### Band gaps of crystals that contain zirconium: calculated values

The band gaps of 11 crystals that contain zirconium were obtained from PBEsol0 calculations performed with VASP and are collected in the table. Structural relaxation had been performed with PBEsol before the calculations reported here. Unlike the other quantities, the mean atomic mass follows from the composition alone and was not obtained from the calculations. Whether all of these crystals can be made is not shown by calculations of this kind, and some of them exist only on paper.

| crystal | mean atomic mass (u) | band gap (eV) |
|---|---|---|
| ZrHfPb2O6 (P4mm) | 78.0 | 3.86 |
| Ba2ZrPbO6 (I4/m) | 66.9 | 4.39 |
| La4ZrHf2O12 (R-3) | 62.9 | 6.39 |
| BaZrO3 (I4/mcm) | 55.3 | 5.52 |
| Ba2ZrTiO6 (P4mm) | 51.0 | 3.94 |
| Ba2ZrTiO6 (P4/mmm) | 51.0 | 4.00 |
| ZrHfSiN4 (I2_12_12_1) | 50.5 | 3.18 |
| ZrO2 (rutile) | 41.1 | 5.96 |
| ZrO2 (Pca2_1) | 41.1 | 6.24 |
| Sr2ZrTiO6 (Fm-3m) | 41.0 | 4.70 |
| ZrTiO4 (Cmmm) | 33.8 | 4.40 |

The band gap ranges from 3.18 eV for ZrHfSiN4 to 6.39 eV for La4ZrHf2O12. From the values obtained, no clear connection between the band gap and the mean atomic mass is found. For Ba2ZrPbO6 and ZrTiO4, the band gap is nearly identical (4.39 eV and 4.40 eV), but the mean atomic mass differs markedly (66.9 u and 33.8 u).